The table below lists the density of states near the Fermi level, maximum shift of a host atom and defect formation energy of 12 point defects in crystals that contain sulfur, all calculated with PBE+D3(BJ) in VASP 6.6.1.

| crystal | crystal structure | defect | DOS within 0.4 eV of the Fermi level (states/eV per atom) | max. shift of a host atom (Å) | defect formation energy (eV) |
|---|---|---|---|---|---|
| NbMo3S8 | Pmm2 | S vacancy (site 3 of 4), cell of 23 atoms | 0.207 | 0.069 | 2.934 |
| Ta2WMoS8 | Pmm2 | S vacancy (site 2 of 4), cell of 23 atoms | 0.250 | 0.301 | 3.130 |
| NbWMo2S8 | P3m1 | S vacancy (site 6 of 8), cell of 35 atoms | 0.250 | 0.079 | 3.352 |
| TiTaSnS6 | P3m1 | S vacancy (site 3 of 6), cell of 35 atoms | 0.276 | 0.367 | 3.338 |
| TiMoSe2S2 | P3m1 | Se-on-S antisite (site 4 of 4), cell of 36 atoms | 0.287 | 0.058 | 0.540 |
| TiMoTeS3 | P3m1 | S vacancy (site 1 of 3), cell of 23 atoms | 0.311 | 0.762 | 1.785 |
| TaSbSe2S2 | P-6m2 | Sb-on-Se antisite, cell of 24 atoms | 0.316 | 0.462 | 1.076 |
| TaS2 | P6_3/mmc | N interstitial, cell of 25 atoms | 0.424 | 0.765 | 1.397 |
| TaWS4 | P-6m2 | Ta-on-W antisite, cell of 24 atoms | 0.436 | 0.028 | -0.702 |
| NbWS4 | Pmmn | W vacancy, cell of 23 atoms | 0.460 | 0.122 | 5.429 |
| VMoSe2S2 | P-6m2 | V vacancy, cell of 23 atoms | 0.467 | 0.107 | 5.410 |
| TaWTeS3 | P3m1 | W vacancy, cell of 23 atoms | 0.542 | 0.247 | 3.265 |

No clear relation between the density of states near the Fermi level and the defect formation energy was seen in this table. Mean defect formation energy: 3.905 eV for the 3 crystals that contain niobium, 2.138 eV for the others. Of the crystals in the table, the W vacancy in NbWS4 had the highest defect formation energy (5.429 eV) and the Ta-on-W antisite in TaWS4 the lowest defect formation energy (-0.702 eV). Neutral defects only. Energies are for atoms exchanged with the pure elements.